**Mean nearest-neighbour distance and density of crystals that contain indium**

For this table we took 19 crystals that contain indium and ran PET-OMAD-S calculations in UPET to get their mean nearest-neighbour distance and density. The mean atomic mass column came from the formulas, not from the calculations.

```json
[
  {"crystal": "Ga3In2Sb3N8 (Pm)", "mean nearest-neighbour distance (Å)": 2.00, "density (g/cm³)": 6.4, "mean atomic mass (u)": 57.26},
  {"crystal": "AlGa2In3N6 (Amm2)", "mean nearest-neighbour distance (Å)": 2.11, "density (g/cm³)": 7.5, "mean atomic mass (u)": 49.58},
  {"crystal": "InN (R3m)", "mean nearest-neighbour distance (Å)": 2.16, "density (g/cm³)": 6.9, "mean atomic mass (u)": 64.41},
  {"crystal": "GaInBP3 (P3m1)", "mean nearest-neighbour distance (Å)": 2.19, "density (g/cm³)": 4.3, "mean atomic mass (u)": 48.05},
  {"crystal": "ScInN2 (P-3m1)", "mean nearest-neighbour distance (Å)": 2.27, "density (g/cm³)": 6.6, "mean atomic mass (u)": 46.95},
  {"crystal": "Ga3InAsP3 (P3m1)", "mean nearest-neighbour distance (Å)": 2.39, "density (g/cm³)": 4.6, "mean atomic mass (u)": 61.48},
  {"crystal": "Al3InAs2P2 (P3m1)", "mean nearest-neighbour distance (Å)": 2.44, "density (g/cm³)": 3.7, "mean atomic mass (u)": 50.94},
  {"crystal": "AlInSbP (Pmm2)", "mean nearest-neighbour distance (Å)": 2.52, "density (g/cm³)": 4.5, "mean atomic mass (u)": 73.63},
  {"crystal": "Ga3InSb2As2 (Pm)", "mean nearest-neighbour distance (Å)": 2.53, "density (g/cm³)": 5.5, "mean atomic mass (u)": 89.67},
  {"crystal": "In4SbAsP2 (I-42m)", "mean nearest-neighbour distance (Å)": 2.61, "density (g/cm³)": 5.3, "mean atomic mass (u)": 89.74},
  {"crystal": "InPt4Sb (C2/m)", "mean nearest-neighbour distance (Å)": 2.66, "density (g/cm³)": 14.7, "mean atomic mass (u)": 169.48},
  {"crystal": "AlIn2Sb3 (P3m1)", "mean nearest-neighbour distance (Å)": 2.74, "density (g/cm³)": 5.3, "mean atomic mass (u)": 103.65},
  {"crystal": "SrIn2As2 (P6_3/mmc)", "mean nearest-neighbour distance (Å)": 2.79, "density (g/cm³)": 5.6, "mean atomic mass (u)": 93.42},
  {"crystal": "InAu2Sn (P-3m1)", "mean nearest-neighbour distance (Å)": 2.80, "density (g/cm³)": 11.8, "mean atomic mass (u)": 156.87},
  {"crystal": "Lu3InPt3Sn2 (Amm2)", "mean nearest-neighbour distance (Å)": 2.81, "density (g/cm³)": 13.3, "mean atomic mass (u)": 162.49},
  {"crystal": "In3Au2Sb (R3m)", "mean nearest-neighbour distance (Å)": 2.84, "density (g/cm³)": 9.9, "mean atomic mass (u)": 143.36},
  {"crystal": "AgInTe2 (C2/m)", "mean nearest-neighbour distance (Å)": 2.95, "density (g/cm³)": 7.6, "mean atomic mass (u)": 119.47},
  {"crystal": "InSb (P4/nmm)", "mean nearest-neighbour distance (Å)": 2.99, "density (g/cm³)": 7.1, "mean atomic mass (u)": 118.29},
  {"crystal": "LuYIn6 (P4/mmm)", "mean nearest-neighbour distance (Å)": 3.20, "density (g/cm³)": 8.4, "mean atomic mass (u)": 119.10}
]
```

Crystals whose mean nearest-neighbour distance was larger usually had a mean atomic mass that was higher as well, with some exceptions. InSb and InPt4Sb were among the cases that broke the trend. With 2.99 Å, InSb had a mean nearest-neighbour distance that was larger than the 2.66 Å of InPt4Sb, and still its mean atomic mass of 118.29 u was lower than the 169.48 u of InPt4Sb. Another case like that was ScInN2 versus Ga3In2Sb3N8. The mean nearest-neighbour distance of ScInN2 came out at 2.27 Å and that of Ga3In2Sb3N8 at 2.00 Å, so ScInN2 was ahead there, but the mean atomic mass of ScInN2 was lower at 46.95 u, compared with 57.26 u for Ga3In2Sb3N8. SrIn2As2 and Lu3InPt3Sn2 had nearly the same mean nearest-neighbour distance, 2.79 Å and 2.81 Å, but clearly different mean atomic masses, 93.42 u and 162.49 u. Of all the crystals, LuYIn6 had the largest mean nearest-neighbour distance, 3.20 Å, and Ga3In2Sb3N8 had the smallest mean nearest-neighbour distance, 2.00 Å.